Work function, surface energy and mean nearest-neighbour distance for films with (110) faces

The data set covers 8 films with (110) faces. Their work function, surface energy and mean nearest-neighbour distance are computed values, from PBE calculations run in GPAW.

| crystal | crystal structure | film | work function (eV) | surface energy (J/m²) | mean nearest-neighbour distance (Å) |
|---|---|---|---|---|---|
| BSb(110) | zinc blende | 5.6 Å | 5.1 | 1.219 | 2.25 |
| ZnO(110) | rock salt | 7.7 Å | 5.0 | 1.433 | 2.08 |
| CdCu2(110) | I4/mmm | 8.7 Å | 4.5 | 0.963 | 2.56 |
| Ga2Au(110) | antifluorite | 4.4 Å | 4.3 | 0.656 | 2.68 |
| W2Mo(110) | C2/m | 9.0 Å | 4.0 | 3.582 | 2.64 |
| NbC(110) | zinc blende | 8.6 Å | 3.9 | 1.948 | 2.04 |
| NaScPd2(110) | P4/mmm | 4.6 Å | 3.2 | 0.801 | 2.74 |
| CaLi2Si(110) | P4/mmm | 7.5 Å | 3.1 | 0.356 | 2.76 |

There is a broad tendency for a larger mean nearest-neighbour distance to go with a lower surface energy. The trend does not hold for W2Mo(110) and BSb(110). Although W2Mo(110) has the larger mean nearest-neighbour distance of the two (2.64 Å versus 2.25 Å), its surface energy of 3.582 J/m² is higher than that of BSb(110) (1.219 J/m²).